# Hydrogen interstitials in crystals that contain palladium: maximum shift of a host atom and density of states near the Fermi level

The table lists maximum shift of a host atom and density of states near the Fermi level for 6 hydrogen interstitials in crystals that contain palladium, calculated with PBEsol in the unnamed plane-wave code.

| crystal | crystal structure | defect | max. shift of a host atom (Å) | DOS within 0.4 eV of the Fermi level (states/eV per atom) |
|---|---|---|---|---|
| AuPd2Te6 | P-31m | H interstitial, cell of 28 atoms | 0.40 | 0.51 |
| CuPd2Sn | Pmmm | H interstitial, cell of 33 atoms | 0.02 | 0.45 |
| TlPd3 | I4/mmm | H interstitial, cell of 33 atoms | 0.02 | 0.38 |
| Mg4Pd3 | R-3 | H interstitial, cell of 29 atoms | 0.12 | 0.36 |
| Th3HfPd12 | P-3m1 | H interstitial, cell of 33 atoms | 0.07 | 0.25 |
| ThPd3 | P6_3/mmc | H interstitial, cell of 33 atoms | 0.08 | 0.23 |

In this table, maximum shift of a host atom does not follow density of states near the Fermi level in any clear way.